# Crystals of space group P4/mmm: degree of spin polarisation near the Fermi level, net spin moment per atom and density

For 8 crystals of space group P4/mmm, the degree of spin polarisation near the Fermi level, net spin moment per atom and density given below were calculated at the PBE level using Quantum ESPRESSO.

| crystal | degree of spin polarisation (%) | net moment per atom (μB) | density (g/cm³) |
|---|---|---|---|
| Ba2MnCoO6 | 29 | 0.597 | 6.474 |
| Al4CoRhIr2 | 32 | 0.060 | 10.275 |
| Co3NiCu4 | 65 | 0.693 | 8.908 |
| Co6PbSb | 79 | 0.697 | 10.735 |
| MgTiCu2 | 23 | 0.117 | 5.447 |
| FeCu3 | 51 | 0.673 | 8.608 |
| Co2PdPt | 73 | 1.164 | 12.974 |
| BeFeNi2 | 21 | 0.808 | 7.490 |

The table shows a tendency for degree of spin polarisation near the Fermi level and density to increase together: where the degree of spin polarisation near the Fermi level is higher, the density is mostly higher. The tendency does not hold for Ba2MnCoO6 compared with BeFeNi2. Although the degree of spin polarisation near the Fermi level of Ba2MnCoO6 is higher, 29 % as opposed to 21 %, its density of 6.474 g/cm³ is lower than the 7.490 g/cm³ of BeFeNi2. The density ranges from 5.447 g/cm³ for MgTiCu2 to 12.974 g/cm³ for Co2PdPt.